# Crystals that contain tungsten: calculated density, volume per atom and density of states near the Fermi level

Listed below are the density, volume per atom and density of states near the Fermi level of 13 crystals that contain tungsten. All values were calculated at the PBEsol level, with VASP used throughout.

```
crystal            density (g/cm³)  volume per atom (Å³)  DOS within 0.2 eV of the Fermi level (states/eV per atom)
Rb4WS4 (P-43m)                 3.8                32.044                                                      1.080
Zr3W3Sb2 (R32)                12.0                18.525                                                      0.470
HfW (R-3m)                    16.5                18.198                                                      1.297
WMo6 (Fmmm)                   11.7                15.401                                                      0.566
TiCuW2 (R3m)                  13.2                15.113                                                      1.071
W3Si (Pm-3n)                  16.3                14.742                                                      0.431
Ti2W2Si3Ge (Pmm2)              8.8                14.613                                                      0.408
RhRu3W2Mo2 (Pm)               13.9                14.433                                                      0.798
Ru3WGe4 (R3)                  11.2                14.383                                                      0.697
Al2CoW (P4/mmm)                9.4                13.169                                                      0.526
VWMoSi6 (Fmm2)                 7.0                13.094                                                      0.331
Co5RuW2 (Amm2)                13.6                11.641                                                      0.888
TaW2CN2 (P3m1)                15.7                10.391                                                      0.310
```

For the crystals listed, the density does not follow the density of states near the Fermi level in any evident way. The density of states near the Fermi level of Rb4WS4, 1.080 states/eV per atom, is close to that of TiCuW2, 1.071 states/eV per atom. The density, however, is 3.8 g/cm³ for Rb4WS4 and 13.2 g/cm³ for TiCuW2.